# Maximum shift of a host atom, maximum gap near the Fermi level, maximum atomic spin moment and outward shift of the neighbours for a set of aluminium vacancies

For 12 aluminium vacancies, the maximum shift of a host atom, maximum gap near the Fermi level, maximum atomic spin moment and outward shift of the neighbours were calculated in the unnamed plane-wave code at the PBEsol level and are listed below.

| crystal | crystal structure | defect | max. shift of a host atom (Å) | max. gap near the Fermi level (eV) | max. spin moment of an atom (μB) | mean outward shift of neighbours (Å) |
|---|---|---|---|---|---|---|
| AlN | wurtzite | Al vacancy, +1% biaxial strain in the (0001) plane, cell of 35 atoms | 0.206 | 3.18 | 0.430 | 0.201 |
| Al2O3 | R-3c | Al vacancy, cell of 39 atoms | 0.208 | 5.70 | 0.355 | 0.155 |
| AlGaO3 | R32 | Al vacancy, cell of 39 atoms | 0.216 | 3.82 | 0.328 | 0.171 |
| ScAl3Ga2N6 | Cm | Al vacancy (site 1 of 3), cell of 35 atoms | 0.232 | 2.28 | 0.518 | 0.211 |
| Al2GaN3 | P3m1 | Al vacancy (site 4 of 4), cell of 47 atoms | 0.249 | 1.68 | 0.458 | 0.214 |
| ScAlGa2O6 | R3 | Al vacancy, cell of 39 atoms | 0.351 | 3.63 | 0.395 | 0.226 |
| Al3GaO6 | Cm | Al vacancy (site 1 of 3), cell of 29 atoms | 0.402 | 3.88 | 0.469 | 0.232 |
| Ta3Al3N8 | Pm | Al vacancy (site 3 of 3), cell of 41 atoms | 0.416 | 1.00 | 0.489 | 0.248 |
| AlGa3O6 | Cm | Al vacancy, cell of 39 atoms | 0.463 | 2.45 | 0.464 | 0.241 |
| Na3LiAl4O8 | C2 | Al vacancy (site 1 of 3), cell of 31 atoms | 0.525 | 3.62 | 0.498 | 0.414 |
| ScZnAlO4 | R3m | Al vacancy, cell of 27 atoms | 0.850 | 3.28 | 0.311 | 0.260 |
| Na7Al3O8 | P-1 | Al vacancy (site 3 of 3), cell of 35 atoms | 0.859 | 2.53 | 0.801 | 0.329 |

Of all entries, the Al vacancy in Na3LiAl4O8 has the largest outward shift of the neighbours at 0.414 Å, while the Al vacancy in Al2O3 has the smallest at 0.155 Å. By and large, outward shift of the neighbours increases along with maximum shift of a host atom across these crystals. Against the tendency, the Al vacancy in Al2O3 shows a larger maximum shift of a host atom than the Al vacancy in AlN (0.208 Å vs. 0.206 Å), while its outward shift of the neighbours is smaller (0.155 Å vs. 0.201 Å).